# Degree of spin polarisation near the Fermi level, Fermi velocity and density of states near the Fermi level for a set of crystals of three elements

This table holds the degree of spin polarisation near the Fermi level, Fermi velocity and density of states near the Fermi level that I calculated for 14 crystals of three elements. The calculations were done with PBE in SIESTA 5.4.2. The crystal structures were relaxed beforehand with PBEsol. I did not calculate the mean atomic mass. It is taken from the formula of each crystal.

```json
[
  {"crystal": "Fe2NiRu", "structure": "P4/mmm", "degree of spin polarisation (%)": 11.30, "mean atomic mass (u)": 67.86, "mean Fermi velocity (×10⁵ m/s)": 2.2, "DOS within 0.2 eV of the Fermi level (states/eV per atom)": 1.313},
  {"crystal": "VMnP2", "structure": "P-3m1", "degree of spin polarisation (%)": 2.63, "mean atomic mass (u)": 41.96, "mean Fermi velocity (×10⁵ m/s)": 2.6, "DOS within 0.2 eV of the Fermi level (states/eV per atom)": 0.684},
  {"crystal": "Ga2FeCo", "structure": "P4/mmm", "degree of spin polarisation (%)": 56.45, "mean atomic mass (u)": 63.56, "mean Fermi velocity (×10⁵ m/s)": 2.7, "DOS within 0.2 eV of the Fermi level (states/eV per atom)": 0.726},
  {"crystal": "CoNiPt2", "structure": "Cm", "degree of spin polarisation (%)": 59.88, "mean atomic mass (u)": 126.95, "mean Fermi velocity (×10⁵ m/s)": 2.9, "DOS within 0.2 eV of the Fermi level (states/eV per atom)": 1.141},
  {"crystal": "AlCoRh", "structure": "P3m1", "degree of spin polarisation (%)": 38.89, "mean atomic mass (u)": 62.94, "mean Fermi velocity (×10⁵ m/s)": 2.9, "DOS within 0.2 eV of the Fermi level (states/eV per atom)": 0.899},
  {"crystal": "AlCoCu2", "structure": "P3m1", "degree of spin polarisation (%)": 40.64, "mean atomic mass (u)": 53.25, "mean Fermi velocity (×10⁵ m/s)": 3.3, "DOS within 0.2 eV of the Fermi level (states/eV per atom)": 0.706},
  {"crystal": "NbMnP2", "structure": "P-3m1", "degree of spin polarisation (%)": 7.85, "mean atomic mass (u)": 52.45, "mean Fermi velocity (×10⁵ m/s)": 3.3, "DOS within 0.2 eV of the Fermi level (states/eV per atom)": 0.536},
  {"crystal": "MnCrTe2", "structure": "P-3m1", "degree of spin polarisation (%)": 9.03, "mean atomic mass (u)": 90.53, "mean Fermi velocity (×10⁵ m/s)": 3.5, "DOS within 0.2 eV of the Fermi level (states/eV per atom)": 0.600},
  {"crystal": "AlCoAg2", "structure": "P3m1", "degree of spin polarisation (%)": 40.69, "mean atomic mass (u)": 75.41, "mean Fermi velocity (×10⁵ m/s)": 3.9, "DOS within 0.2 eV of the Fermi level (states/eV per atom)": 0.637},
  {"crystal": "LaMnAu2", "structure": "P4/mmm", "degree of spin polarisation (%)": 21.46, "mean atomic mass (u)": 146.95, "mean Fermi velocity (×10⁵ m/s)": 4.5, "DOS within 0.2 eV of the Fermi level (states/eV per atom)": 0.638},
  {"crystal": "FePt2Mo", "structure": "P4/mmm", "degree of spin polarisation (%)": 29.88, "mean atomic mass (u)": 135.49, "mean Fermi velocity (×10⁵ m/s)": 4.5, "DOS within 0.2 eV of the Fermi level (states/eV per atom)": 0.609},
  {"crystal": "Fe2PdPt", "structure": "Pmmm", "degree of spin polarisation (%)": 49.61, "mean atomic mass (u)": 103.30, "mean Fermi velocity (×10⁵ m/s)": 4.5, "DOS within 0.2 eV of the Fermi level (states/eV per atom)": 0.630},
  {"crystal": "Al2CoAg", "structure": "P4/mmm", "degree of spin polarisation (%)": 10.43, "mean atomic mass (u)": 55.19, "mean Fermi velocity (×10⁵ m/s)": 6.7, "DOS within 0.2 eV of the Fermi level (states/eV per atom)": 0.307},
  {"crystal": "MnAlAu2", "structure": "Heusler", "degree of spin polarisation (%)": 27.47, "mean atomic mass (u)": 118.97, "mean Fermi velocity (×10⁵ m/s)": 8.2, "DOS within 0.2 eV of the Fermi level (states/eV per atom)": 0.387}
]
```

Crystals with a higher density of states near the Fermi level mostly have a lower Fermi velocity. An exception is LaMnAu2: its density of states near the Fermi level (0.638 states/eV per atom) is higher than that of NbMnP2 (0.536 states/eV per atom), yet its Fermi velocity (4.5 ×10⁵ m/s) is higher than that of NbMnP2 (3.3 ×10⁵ m/s). The mean Fermi velocity is 5.0 ×10⁵ m/s for the 5 crystals that contain aluminium and 3.4 ×10⁵ m/s for those that do not. I find the highest Fermi velocity for MnAlAu2 (8.2 ×10⁵ m/s) and the lowest for Fe2NiRu (2.2 ×10⁵ m/s).